Below are formation energy, transverse speed of sound and elastic constant C44 of 15 crystals of space group P3m1. All values were calculated with MACE-MPA-0 in MACE 0.3.16.

```
crystal    formation energy (eV/atom)  transverse speed of sound (km/s)  C44 (GPa)
In2CS                          0.2945                             1.836          9
In3CoCu                        0.0136                             2.136         38
TaSi2C3                       -0.0450                             3.481         57
InNi2CuSb                     -0.1135                             2.301         41
NiAuSnBi                      -0.1398                             1.597         35
Al3SbAsP                      -0.3671                             2.985         29
MgGeN2                        -0.4471                             4.039         54
Zn3Te2Se                      -0.5491                             2.003         19
Zn3TeSeS                      -0.6289                             2.137         19
Zn4TeSeS2                     -0.6646                             2.197         19
HfWN                          -0.7280                             1.932         32
Zn2CdO3                       -1.3881                             2.246         23
ZrHfNb2N4                     -1.4345                             4.320        166
ZrHfAlN3                      -1.4704                             3.532        103
ZrHf2VN4                      -1.5188                             3.628        111
```

Crystals with a higher elastic constant C44 mostly have a higher transverse speed of sound as well. The trend fails for NiAuSnBi against Zn3TeSeS. Elastic constant C44: 35 GPa and 19 GPa. Transverse speed of sound: 1.597 km/s and 2.137 km/s. So NiAuSnBi has the higher elastic constant C44, yet its transverse speed of sound is lower. The 3 crystals that contain zirconium have a mean elastic constant C44 of 127 GPa, the others one of 31 GPa.